## Results for crystals that contain tantalum: minimum direct gaps

Listed are 6 crystals that contain tantalum with their minimum direct gaps, as calculated in CP2K with optB88-vdW. The structures used here came from an earlier relaxation with PBE. Mean atomic masses were taken from the formulas and were not a result of the calculations.

| crystal | structure | minimum direct gap (eV) | mean atomic mass (u) |
|---|---|---|---|
| ScTaO4 | P2_1/c | 3.7 | 48.32 |
| TaSbO5 | I4mm | 1.9 | 54.67 |
| NaLi3Ta2Nb2O12 | Cm | 3.5 | 39.18 |
| Li2TaNbO6 | R-3 | 3.0 | 38.37 |
| Ta2O5 | Cmmm | 2.9 | 63.13 |
| YTaO4 | P2/c | 4.4 | 55.64 |

The data gave no sign of a clear link between minimum direct gap and mean atomic mass.